# On the bulk modulus, volume per atom and shear modulus of crystals that contain indium

For 12 crystals that contain indium, the bulk modulus, volume per atom and shear modulus were calculated with PBEsol in VASP 6.6.1, and the results are collected in the following table.

```
crystal     structure  bulk modulus (GPa)  volume per atom (Å³)  shear modulus (GPa)
ScAl2InN4        P4mm               207.4                10.299               140.84
YScInN3          C2/m               180.2                12.731               109.04
NbInO4           P2/c               174.4                12.056                64.87
TiIn           P4/mmm               109.1                18.422                62.11
AlInB2N4          R3m               217.3                 9.238                49.39
InNi3Bi         P-6m2               128.1                15.997                44.04
AlIn3P4         P-43m                71.6                24.027                35.13
GaInSbP           R3m                58.2                26.894                31.23
AlIn2Sb3         Imm2                46.4                32.706                23.35
ZnIn2Se4        P-42m                38.6                26.556                20.36
In4GeSb2Te      I-42m                42.1                33.475                19.79
KInSe2         I4/mcm                23.2                27.764                13.70
```

In general, a larger volume per atom is accompanied by a lower bulk modulus, although the relation is not strict. An exception is provided by AlIn2Sb3 and ZnIn2Se4. The volume per atom is larger for AlIn2Sb3, at 32.706 Å³ compared with 26.556 Å³, yet the bulk modulus of AlIn2Sb3 is higher, at 46.4 GPa compared with 38.6 GPa. A further exception is provided by In4GeSb2Te and KInSe2. The larger volume per atom is found for In4GeSb2Te (33.475 Å³ against 27.764 Å³), yet its bulk modulus of 42.1 GPa is higher than the 23.2 GPa obtained for KInSe2. Among the crystals listed, AlInB2N4 has the highest bulk modulus, at 217.3 GPa, whereas the lowest bulk modulus, 23.2 GPa, belongs to KInSe2. The 3 crystals that contain nitrogen have a mean bulk modulus of 201.6 GPa, while the mean for the remaining crystals is 76.9 GPa.